## Computed bulk modulus and Young's modulus for crystals that contain vanadium

For 6 crystals that contain vanadium, the bulk modulus and Young's modulus were calculated with r2SCAN using GPAW and are given below. Mean atomic masses are obtained from the chemical formula, not from the calculations.

| crystal | structure | bulk modulus (GPa) | Young's modulus (GPa) | mean atomic mass (u) |
|---|---|---|---|---|
| VB2 | P6/mmm | 287.52 | 580.5 | 24.2 |
| VC | rock salt | 315.12 | 549.4 | 31.5 |
| VMoSi4 | Cmme | 205.51 | 381.2 | 43.2 |
| VMoSi2Ge2 | Aem2 | 183.00 | 348.7 | 58.1 |
| VIr | P4/mmm | 287.73 | 325.1 | 121.6 |
| VMoGe4 | Cmme | 162.74 | 308.4 | 72.9 |

Crystals with a higher mean atomic mass mostly have a lower Young's modulus. VIr does not follow this tendency: its mean atomic mass is higher than that of VMoGe4 (121.6 u compared with 72.9 u), yet its Young's modulus is higher (325.1 GPa compared with 308.4 GPa). The 3 crystals that contain molybdenum have a mean Young's modulus of 346.1 GPa. For the others, the mean is 485.0 GPa. The highest Young's modulus belongs to VB2 (580.5 GPa). The lowest belongs to VMoGe4 (308.4 GPa).